The change in volume per atom, distance to the site's neighbours and gap between filled and empty levels of nitrogen-doped crystals

The unnamed code was used with HSE06 to calculate the change in volume per atom, distance to the site's neighbours and gap between filled and empty levels of 9 nitrogen-doped crystals. The table gives the results.

| crystal | crystal structure | defect | change in volume (%) | mean distance to neighbours (Å) | gap between filled and empty levels (eV) |
|---|---|---|---|---|---|
| AgSbS | Pnma | N-doped, cell of 24 atoms | -3.708 | 2.155 | 0.0 |
| ZnSnP2 | I-42d | N-doped, cell of 32 atoms | -3.173 | 2.137 | 1.2 |
| Ge | P6_3/mmc | N-doped, cell of 48 atoms | -2.263 | 2.114 | 0.0 |
| Mg2VO3 | Immm | N-doped, cell of 36 atoms | -0.045 | 2.084 | 0.0 |
| BaSrCa2Sb2O | I4mm | N-doped, cell of 35 atoms | 0.339 | 2.441 | 0.0 |
| SrRuTeO6 | P312 | N-doped, cell of 27 atoms | 0.492 | 1.912 | 1.7 |
| Ba2LaRuO6 | P-1 | N-doped, cell of 40 atoms | 0.535 | 1.637 | 1.8 |
| Ba3SnO | Pm-3m | N-doped, cell of 40 atoms | 0.575 | 2.691 | 0.0 |
| KNbO3 | Amm2 | N-doped, cell of 40 atoms | 0.692 | 2.047 | 1.9 |

The distance to the site's neighbours is largest for N-doped Ba3SnO and smallest for N-doped Ba2LaRuO6. The values are 2.691 Å and 1.637 Å. Crystals with a larger gap between filled and empty levels mostly have a smaller distance to the site's neighbours. N-doped ZnSnP2 and N-doped Mg2VO3 break the tendency. With 1.2 eV, the gap between filled and empty levels of N-doped ZnSnP2 is larger than the 0.0 eV of N-doped Mg2VO3. Its distance to the site's neighbours, 2.137 Å, is larger than the 2.084 Å of N-doped Mg2VO3.